Computed volume per atom, lattice parameter b and lattice parameter c of crystals of space group P2/m that contain oxygen

We run SevenNet with SevenNet-0+D3(BJ) on 8 crystals of space group P2/m that contain oxygen and report their calculated volume per atom, lattice parameter b and lattice parameter c in the table.

```
crystal    volume per atom (Å³)  b (Å)  c (Å)
Mg4ZnCdO6                  10.1   3.05  7.525
CaCdH4O4                   10.3   3.58  6.157
Nb2O5                      14.3   3.89  6.809
ZrHf2TiO8                  12.2   3.18  9.590
AlInCu2O4                  11.9   3.06  6.014
BaSrTl4O4                  22.1   3.68  9.514
MgZn2O3                     9.8   3.03  7.399
HfTi3O8                    11.0   3.03  9.333
```

BaSrTl4O4 shows the largest volume per atom in the table (22.1 Å³), while MgZn2O3 shows the smallest (9.8 Å³). Crystals with a larger volume per atom mostly have a larger lattice parameter b as well. One exception involves AlInCu2O4 and CaCdH4O4. The volume per atom of AlInCu2O4 is larger (11.9 Å³ against 10.3 Å³), but its lattice parameter b is smaller (3.06 Å against 3.58 Å).